Films with (11-20) faces: work function, surface energy and density of states near the Fermi level

This table covers 12 films with (11-20) faces. Their work function, surface energy and density of states near the Fermi level were calculated in the unnamed plane-wave code at the r2SCAN level.

```
crystal          crystal structure    film  work function (eV)  surface energy (J/m²)  DOS within 0.2 eV of the Fermi level (states/eV per atom)
NaMoO2(11-20)                 R-3m   4.2 Å                2.25                  1.424                                                      0.515
CoNiAs2(11-20)               P-3m1   7.2 Å                5.15                  1.159                                                      0.557
MgSc2N(11-20)             P6_3/mmc   6.4 Å                3.16                  1.379                                                      0.982
TiNiSi4(11-20)                R-3m   7.3 Å                4.62                  1.553                                                      0.426
Hf3N2(11-20)                  R-3m   6.4 Å                3.24                  2.687                                                      0.644
Ni2SbAs(11-20)               P-6m2   5.6 Å                4.78                  1.089                                                      0.645
TiW2CN2(11-20)               P-6m2   7.2 Å                4.46                  3.487                                                      0.521
VP(11-20)                NiAs type  12.4 Å                4.61                  2.041                                                      0.820
La3ScGe3(11-20)              P-6m2   4.7 Å                2.83                  0.990                                                      0.586
Ti2GaC(11-20)             P6_3/mmc   4.6 Å                3.66                  2.496                                                      0.676
AlNi(11-20)                   R-3m   6.8 Å                4.37                  1.917                                                      0.622
NbVC2(11-20)                 P-6m2   7.3 Å                3.58                  2.482                                                      0.391
```

Comparing density of states near the Fermi level with surface energy across the table reveals no clear pattern. The density of states near the Fermi level of NaMoO2(11-20) is 0.515 states/eV per atom and that of TiW2CN2(11-20) is 0.521 states/eV per atom, nearly equal, but the surface energies differ clearly, 1.424 J/m² versus 3.487 J/m². Of all entries, MgSc2N(11-20) has the highest density of states near the Fermi level, at 0.982 states/eV per atom, and NbVC2(11-20) the lowest, at 0.391 states/eV per atom.